Computed net spin moments per atom for a set of crystals of three elements

This table contains calculated net spin moments per atom for 16 crystals of three elements. Method: PBEsol. Code: VASP. Structures: relaxed with PBE prior to these calculations. The mean atomic mass is not a calculated result. It follows from the chemical formula.

```
crystal	net moment per atom (μB)	mean atomic mass (u)
V2AlO4 (I4_1/amd)	0.000	27.6
KRuO4 (I4_1/a)	0.170	34.0
TiRuO4 (P2_1/c)	0.091	35.5
Sc2FeS4 (spinel)	0.572	39.1
CaFe2S4 (I4_1/amd)	0.000	40.0
FePdB2 (I-4m2)	0.199	46.0
Mn3CuN (P-4m2)	0.000	48.5
Nb4VN5 (C2/m)	0.000	49.3
Mn5Al2Ga3 (C2/m)	1.216	53.8
MnFe6Co (I4/mmm)	2.129	56.1
MnNi2Ge (Heusler)	0.981	61.2
Fe2Ni2Mo (C2/m)	1.043	65.0
Sc2FeSe4 (spinel)	0.572	65.9
Fe5Co2Pd3 (P4/mmm)	1.871	71.6
MnNiSb (half-Heusler)	1.333	78.5
Fe5Pd3Rh2 (P4/mmm)	1.681	80.4
```

Mean net spin moment per atom: 0.087 μB for the 3 crystals that contain oxygen, 0.892 μB for the rest. The table shows a broad positive relation between net spin moment per atom and mean atomic mass: a larger net spin moment per atom usually accompanies a higher mean atomic mass. An exception is Sc2FeS4: its net spin moment per atom is larger than that of Nb4VN5 (0.572 μB against 0.000 μB), yet its mean atomic mass is lower (39.1 u against 49.3 u).